The mean nearest-neighbour distance, electron affinity and minimum direct gap of films with (11-20) faces

In the table that follows, 15 films with (11-20) faces are listed together with their mean nearest-neighbour distance, electron affinity and minimum direct gap, as calculated with PBEsol in Quantum ESPRESSO 7.5.

| crystal | crystal structure | film | mean nearest-neighbour distance (Å) | electron affinity (eV) | minimum direct gap (eV) |
|---|---|---|---|---|---|
| AlInP2(11-20) | R3m | 6.0 Å | 2.389 | 4.928 | 0.571 |
| GaInN2(11-20) | – | 8 Å, In at the surface | 1.958 | 4.686 | 0.757 |
| Cd2PCl(11-20) | P3m1 | 8.6 Å | 2.489 | 4.464 | 0.886 |
| InAlN2(11-20) | R3m | 6.6 Å | 1.900 | 4.338 | 1.204 |
| GeTe(11-20) | R3m | 4.2 Å | 2.759 | 4.077 | 0.603 |
| In5As3P2(11-20) | R3m | 8.5 Å | 2.571 | 4.041 | 0.989 |
| CdTe(11-20) | wurtzite | 13.8 Å | 2.780 | 3.974 | 1.347 |
| In2PN(11-20) | P3m1 | 3.8 Å | 2.157 | 3.811 | 1.710 |
| SnPb4Te3S2(11-20) | R-3m | 8.8 Å | 2.859 | 3.777 | 0.973 |
| GePb4Te4Se(11-20) | R3m | 4.4 Å | 2.880 | 3.743 | 0.973 |
| ZnCd3Se4(11-20) | P3m1 | 4.2 Å | 2.490 | 3.691 | 2.251 |
| CaIn2P2(11-20) | P6_3/mmc | 4.0 Å | 2.543 | 3.494 | 0.639 |
| LiGaO2(11-20) | R-3m | 7.3 Å | 1.929 | 3.368 | 2.533 |
| AlBN2(11-20) | P3m1 | 4.3 Å | 1.575 | 3.170 | 1.928 |
| BN(11-20) | wurtzite | 5.1 Å | 1.463 | 2.766 | 3.851 |

The minimum direct gap tends to be smaller where the electron affinity is larger. An exception is provided by InAlN2(11-20) and CaIn2P2(11-20). The electron affinity is larger for InAlN2(11-20), at 4.338 eV compared with 3.494 eV, yet the minimum direct gap of InAlN2(11-20) is larger, at 1.204 eV compared with 0.639 eV. Another deviation is observed for CdTe(11-20) and GePb4Te4Se(11-20). Of the two, the larger electron affinity belongs to CdTe(11-20), at 3.974 eV against 3.743 eV, whereas the minimum direct gap of CdTe(11-20) is larger, at 1.347 eV against 0.973 eV. Of the crystals listed, 6 contain indium. Their mean electron affinity is 4.216 eV, against 3.670 eV for the others. Of all entries, the electron affinity of AlInP2(11-20) is the largest, with 4.928 eV. The electron affinity of BN(11-20) is the smallest, with 2.766 eV.